### Table of maximum atomic spin moments for crystals that contain vanadium

This table covers 10 crystals that contain vanadium. Its columns hold the maximum atomic spin moments, which we obtain from HSE06 calculations in the unnamed code. The structures come from an earlier relaxation with PBE. The column of mean atomic mass needs no calculation. We read it off the formula.

```
crystal,structure,max. spin moment of an atom (μB),mean atomic mass (u)
Zr11VO24,Pmm2,0.780,40.0
HfVO4,I4_1md,0.814,48.9
TiV3O8,Cmmm,0.837,27.4
HfV3O8,Immm,0.848,38.3
Nb4VN5,C2/m,1.734,49.3
VWN2,P4/mmm,1.840,65.7
Zr2Hf2NbVN6,P3m1,1.869,63.9
V2PBr,Amm2,2.146,53.2
VMnO4,Pmn2_1,2.693,28.3
ErVO4,I4_1/amd,2.965,47.0
```

We see no clear link between the maximum atomic spin moment and the mean atomic mass here. Of all entries, ErVO4 shows the largest maximum atomic spin moment (2.965 μB), while Zr11VO24 shows the smallest maximum atomic spin moment (0.780 μB).